The table gives calculated values for 9 films with (110) faces. It shows the surface energy and band gap. We used RPBE in SIESTA 5.4.2 for all of them.

```
crystal        crystal structure    film  surface energy (J/m²)  band gap (eV)
AlN(110)             zinc blende   9.3 Å                    2.3            2.7
SiGeO4(110)               I4_1md   8.6 Å                    0.6            2.4
TiO2(110)                 rutile   9.9 Å                    0.6            1.3
Sn4PbTe5(110)             I4/mmm   9.7 Å                    0.1            0.6
LuN(110)               rock salt  10.1 Å                    2.4            0.5
BSb(110)             zinc blende   9.2 Å                    1.1            0.3
SrHg(110)              CsCl type   5.7 Å                    0.7            0.0
KNaAu2(110)               P4/mmm   8.0 Å                    0.3            0.0
CrAu4(110)                  I4/m  13.8 Å                    1.1            0.0
```

We see no clear link between the band gap and the surface energy here. The surface energy is highest for LuN(110), at 2.4 J/m². It is lowest for Sn4PbTe5(110), at 0.1 J/m².